**Crystals that contain platinum: bulk modulus, Fermi velocity, Poisson's ratio and elastic constant C11**

The table below lists the bulk modulus, Fermi velocity, Poisson's ratio and elastic constant C11 of 7 crystals that contain platinum, all calculated with PBEsol in the unnamed code.

| crystal | structure | bulk modulus (GPa) | mean Fermi velocity (×10⁵ m/s) | Poisson's ratio | C11 (GPa) |
|---|---|---|---|---|---|
| TaPt | P4/mmm | 272 | 6.31 | 0.29 | 504.11 |
| PtSb | NiAs type | 142 | 7.65 | 0.39 | 182.66 |
| AlCuPt2 | I4/mmm | 221 | 9.47 | 0.33 | 310.61 |
| PtAs | NiAs type | 161 | 6.84 | 0.42 | 192.92 |
| PtSn | NiAs type | 147 | 9.82 | 0.35 | 186.51 |
| PtBi | NiAs type | 123 | 8.94 | 0.37 | 157.22 |
| TaPt | P4/nmm | 254 | 5.17 | 0.34 | 313.28 |

TaPt (P4/mmm) has the highest elastic constant C11 in the table at 504.11 GPa, and PtBi the lowest at 157.22 GPa. Sorted by elastic constant C11, the crystals stand in exactly the same order as sorted by bulk modulus, with no exceptions. Down one group: PtAs 192.92 GPa, PtSb 182.66 GPa, PtBi 157.22 GPa. The elastic constant C11 decreases at each step.